## Ionisation energy, electron affinity, surface energy and mean nearest-neighbour distance for a set of films with (010) faces

Each row gives the calculated ionisation energy, electron affinity, surface energy and mean nearest-neighbour distance of one of 13 films with (010) faces (PBEsol, the unnamed code).

| crystal | crystal structure | film | ionisation energy (eV) | electron affinity (eV) | surface energy (J/m²) | mean nearest-neighbour distance (Å) |
|---|---|---|---|---|---|---|
| SrSnS2(010) | P2_1/c | 17.5 Å | 3.80 | 2.509 | 0.288 | 2.69 |
| Ge4Sn2Te3Se3(010) | Cm | 12.5 Å | 4.58 | 4.159 | 0.300 | 2.69 |
| ZnCd3HgTe5(010) | Cm | 4.5 Å | 5.29 | 3.434 | 0.215 | 2.67 |
| Ag2SnTe2Se(010) | Cmc2_1 | 20.1 Å | 4.81 | 4.635 | 0.174 | 2.65 |
| Mg2CdSe3(010) | Cc | 19.0 Å | 6.17 | 4.168 | 0.431 | 2.56 |
| In3AsP2(010) | Imm2 | 6.3 Å | 5.03 | 4.655 | 0.719 | 2.55 |
| Na2MnCl4(010) | Pbam | 5.9 Å | 5.15 | 3.319 | 0.262 | 2.52 |
| Ga2In2BiP3(010) | Cm | 10.2 Å | 4.70 | 4.068 | 0.476 | 2.45 |
| AlGaIn3P5(010) | Cm | 6.0 Å | 5.37 | 4.832 | 0.822 | 2.41 |
| HgP4(010) | P2_1/c | 13.0 Å | 4.88 | 4.442 | 0.648 | 2.26 |
| Ba2LaTaO6(010) | C2/m | 6.0 Å | 4.58 | 2.261 | 0.969 | 2.13 |
| PbO2(010) | Pbcn | 5.9 Å | 7.39 | 6.912 | 0.966 | 2.11 |
| TiO2(010) | Pnma | 3.7 Å | 7.86 | 4.176 | 0.379 | 1.81 |

In most pairs of crystals, the one with the larger mean nearest-neighbour distance has the lower surface energy. In3AsP2(010) goes against this: its mean nearest-neighbour distance is larger than that of TiO2(010) (2.55 Å against 1.81 Å), yet its surface energy is higher (0.719 J/m² against 0.379 J/m²). A further exception concerns SrSnS2(010) and Ag2SnTe2Se(010). Although the mean nearest-neighbour distance of SrSnS2(010) is larger (2.69 Å against 2.65 Å), its surface energy is higher (0.288 J/m² against 0.174 J/m²).